**Table of density of states near the Fermi level and Fermi velocity for crystals that contain carbon**

The table lists density of states near the Fermi level and Fermi velocity for 15 crystals that contain carbon, calculated with PBE in FLEUR MaX-R8.1. The crystal structures were relaxed beforehand with LDA. The mean atomic mass derives from the composition alone and was not part of the calculations.

```
crystal,structure,DOS within 0.2 eV of the Fermi level (states/eV per atom),mean atomic mass (u),mean Fermi velocity (×10⁵ m/s)
CrC,rock salt,1.0,32.00,3.3
VBC,P-6m2,0.6,24.59,4.5
TaCrC2,R-3m,0.6,64.24,3.5
VC,rock salt,0.5,31.48,4.9
TiMoCN,P3m1,0.5,42.46,3.1
TaNbC2,P-6m2,0.4,74.47,6.4
ZrMoCN,P3m1,0.4,53.30,3.7
Hf2BC,R-3m,0.4,94.95,6.0
TaWC2,R-3m,0.4,97.20,7.7
Hf2AsC,R-3m,0.4,110.98,6.1
HfMoCN,P3m1,0.3,75.11,4.0
TaNbC2,R-3m,0.3,74.47,7.6
Hf2PC,R-3m,0.3,99.99,7.0
Hf2CN,R-3m,0.2,95.75,9.2
Si2CN,R-3m,0.2,20.55,11.1
```

The highest Fermi velocity in the table belongs to Si2CN (11.1 ×10⁵ m/s), the lowest Fermi velocity to TiMoCN (3.1 ×10⁵ m/s). A higher Fermi velocity mostly goes with a lower density of states near the Fermi level in this set. Against the trend, TaNbC2 (P-6m2), although its Fermi velocity (6.4 ×10⁵ m/s) is higher than that of HfMoCN (4.0 ×10⁵ m/s), has a density of states near the Fermi level of 0.4 states/eV per atom, which is higher than the 0.3 states/eV per atom of HfMoCN. Among the 3 crystals that contain molybdenum, the Fermi velocity averages 3.6 ×10⁵ m/s. The other crystals average 6.4 ×10⁵ m/s. In TiMoCN 3.1 ×10⁵ m/s, ZrMoCN 3.7 ×10⁵ m/s, HfMoCN 4.0 ×10⁵ m/s, only one element changes, and the Fermi velocity increases with each step down its group.